Calculated effective hole mass and mean nearest-neighbour distance of crystals that contain magnesium

For this numerical experiment the effective hole mass and mean nearest-neighbour distance of 13 crystals that contain magnesium were calculated with PBEsol, using VASP 6.6.1, and the results are collected in the following table.

```
crystal        structure  hole mass (mₑ)  mean nearest-neighbour distance (Å)
MgCd2HgS4             P1             0.4                                 2.49
MgCd2HgS4             Cm             0.3                                 2.49
Mg6SeS5             P3m1             0.7                                 2.45
MgGeSbAs             P-4             0.1                                 2.56
Mg2ZrHfTi2O10         Cm             3.1                                 1.95
MgZn2Cd3S6          P3m1             0.4                                 2.41
Mg3Ag2S4           P-43m             0.3                                 2.51
Ca2MgO3            P-3m1             0.9                                 2.28
MgSc4ZnSe8         F-43m             0.3                                 2.55
MgNb2O6             P2/c             3.1                                 1.88
Mg2ZnCdSe4          P3m1             0.4                                 2.53
MgZn3C4N8           R-3m             0.7                                 1.47
Mg3Zn3W2N8            Pm             1.4                                 1.94
```

Of all the crystals listed, MgGeSbAs shows the largest mean nearest-neighbour distance (2.56 Å) and MgZn3C4N8 the smallest (1.47 Å). On the whole, the effective hole mass is smaller where the mean nearest-neighbour distance is larger, even if not every pair of crystals follows this pattern.

Not all crystals follow the trend, as Mg2ZrHfTi2O10 and MgZn3C4N8 show. The mean nearest-neighbour distance is larger for Mg2ZrHfTi2O10 (1.95 Å versus 1.47 Å), but the effective hole mass of Mg2ZrHfTi2O10, 3.1 mₑ, is larger than that of MgZn3C4N8, 0.7 mₑ. Another exception is found when Mg2ZnCdSe4 is compared with MgCd2HgS4 (Cm). With 2.53 Å against 2.49 Å, Mg2ZnCdSe4 has the larger mean nearest-neighbour distance of the two, yet its effective hole mass is larger, namely 0.4 mₑ as opposed to 0.3 mₑ for MgCd2HgS4 (Cm). The comparison of Mg2ZrHfTi2O10 with Mg3Zn3W2N8 shows that a similar mean nearest-neighbour distance (1.95 Å and 1.94 Å) can go along with a distinctly different effective hole mass (3.1 mₑ and 1.4 mₑ).